# Computed volume per atom and lattice parameter b for crystals of space group Pm

Listed below are 6 crystals of space group Pm together with their volume per atom and lattice parameter b. These values were obtained from revPBE+D3(BJ) calculations in SIESTA.

| crystal | volume per atom (Å³) | b (Å) |
|---|---|---|
| AlInSbAs | 28.6 | 4.32 |
| Cd5HgTeSe2S3 | 27.7 | 4.29 |
| Cd5HgTe3S3 | 29.3 | 4.40 |
| Cd5HgTe2SeS3 | 28.5 | 4.35 |
| Al2In2Sb2AsP | 27.7 | 4.27 |
| Cd5HgSe3S3 | 26.9 | 4.25 |

- Of the crystals in the table, Cd5HgTe3S3 has the largest lattice parameter b, at 4.40 Å, and Cd5HgSe3S3 has the smallest, at 4.25 Å.
- In general, crystals with a larger lattice parameter b also have a larger volume per atom, although the relation is not strict.
- One exception is Cd5HgTe2SeS3, compared with AlInSbAs. Although the lattice parameter b of Cd5HgTe2SeS3 is larger (4.35 Å against 4.32 Å), its volume per atom (28.5 Å³) is smaller than that of AlInSbAs (28.6 Å³).
- Averaged over the 3 crystals that contain tellurium, the lattice parameter b is 4.35 Å. For the others, the average is 4.28 Å.